Calculated maximum gap near the Fermi level and maximum atomic spin moment of point defects in crystals that contain lutetium

For 7 point defects in crystals that contain lutetium, we collect here the maximum gap near the Fermi level and maximum atomic spin moment as obtained from PBE calculations carried out in SIESTA. All calculations start from crystal structures that were first relaxed with PBEsol.

| crystal | crystal structure | defect | max. gap near the Fermi level (eV) | max. spin moment of an atom (μB) |
|---|---|---|---|---|
| LuTaO4 | P2/c | Lu vacancy, cell of 23 atoms | 3.34 | 0.1 |
| LuAsO4 | I4_1/amd | Ge-doped, cell of 48 atoms | 3.68 | 0.2 |
| Lu2O3 | P-3m1 | Pb-doped, −1.5% biaxial strain in the (0001) plane, cell of 30 atoms | 3.01 | 0.2 |
| LuScSi2O7 | C2 | Ga-doped, cell of 44 atoms | 4.69 | 0.3 |
| LaLuY2O6 | Pm | Y vacancy (4-fold site), cell of 29 atoms | 3.45 | 0.5 |
| LuYO2F2 | R3m | S-doped, cell of 24 atoms | 4.55 | 0.5 |
| LuYF6 | P2/m | Y vacancy, cell of 31 atoms | 5.62 | 0.6 |

On the whole, the maximum gap near the Fermi level is larger where the maximum atomic spin moment is larger, although the trend is not strict. An example of an exception is provided by the Y vacancy in LaLuY2O6 and Ga-doped LuScSi2O7. The maximum atomic spin moment is larger for the Y vacancy in LaLuY2O6 (0.5 μB) than for Ga-doped LuScSi2O7 (0.3 μB), but the maximum gap near the Fermi level is smaller for the Y vacancy in LaLuY2O6, at 3.45 eV against 4.69 eV. In terms of maximum atomic spin moment, the table spans from the Lu vacancy in LuTaO4, at 0.1 μB, up to the Y vacancy in LuYF6, at 0.6 μB.